### Computed minimum direct gaps for a set of crystals that contain hafnium

With Quantum ESPRESSO, the minimum direct gaps were computed at the LDA level for 18 crystals that contain hafnium, which are collected in the following table. Prior to these calculations, all structures were relaxed with PBE. No calculation is required for the mean atomic mass, which is fixed by the formula.

```
crystal                    minimum direct gap (eV)  mean atomic mass (u)
HfO2 (P4_2/nmc)                                4.7                    70
HfSn3O8 (P2/m)                                 1.2                    55
Hf3Ge3N8 (P-6)                                 1.3                    62
HfSnTe4 (I-4)                                  0.5                   135
ZrHfO4 (P-4m2)                                 4.2                    56
HfO2 (Pca2_1)                                  4.5                    70
SrHfO3 (cubic perovskite)                      4.0                    63
ZrHf3O8 (Amm2)                                 4.4                    63
HfTi2Pb3O9 (P4mm)                              2.6                    69
HfTiO4 (Pmmm)                                  1.8                    48
Ba2Hf3PbO9 (P4/mmm)                            3.3                    77
Hf3N4 (I-43d)                                  1.9                    84
ZrHf2SiO8 (Cm)                                 3.6                    50
Hf3TiO8 (C2/m)                                 2.4                    59
HfMoO5 (Pmn2_1)                                0.8                    51
Zr2HfO6 (Immm)                                 3.5                    51
Hf2PdPtSiGe (Pmm2)                             0.9                   127
ZrHfSiGeO8 (I-4)                               4.1                    42
```

Within this set of crystals, the minimum direct gap cannot be inferred from the mean atomic mass, since no clear connection between the two is present. When the table is divided into the 14 crystals that contain oxygen and the rest, mean values of the minimum direct gap of 3.2 eV and 1.1 eV are found. A similar mean atomic mass does not imply a similar minimum direct gap, as seen for HfSn3O8 (55 u, 1.2 eV) and ZrHfO4 (56 u, 4.2 eV).